# Formation energy, density and lattice parameter a for crystals of space group Pm-3m that contain nitrogen

This table holds calculated formation energy, density and lattice parameter a for 6 crystals of space group Pm-3m that contain nitrogen. The method was r2SCAN, and the program was VASP 6.6.1.

| crystal | formation energy (eV/atom) | density (g/cm³) | a (Å) |
|---|---|---|---|
| ZrHf3N4 | −1.98 | 12.190 | 4.531 |
| Nb4C3N | −0.71 | 7.720 | 4.493 |
| Zr3WN4 | −1.43 | 9.231 | 4.521 |
| Sc3AlN4 | −1.90 | 4.186 | 4.421 |
| Cr3InN | 0.08 | 7.998 | 3.896 |
| Ti4C3N | −1.30 | 5.024 | 4.306 |

The formation energy is highest for Cr3InN and lowest for ZrHf3N4. The two values are 0.08 eV/atom and −1.98 eV/atom. A larger lattice parameter a usually goes with a lower formation energy in this table. Nb4C3N goes against this. Its lattice parameter a is larger than that of Sc3AlN4 (4.493 Å against 4.421 Å). Yet its formation energy is higher (−0.71 eV/atom against −1.90 eV/atom).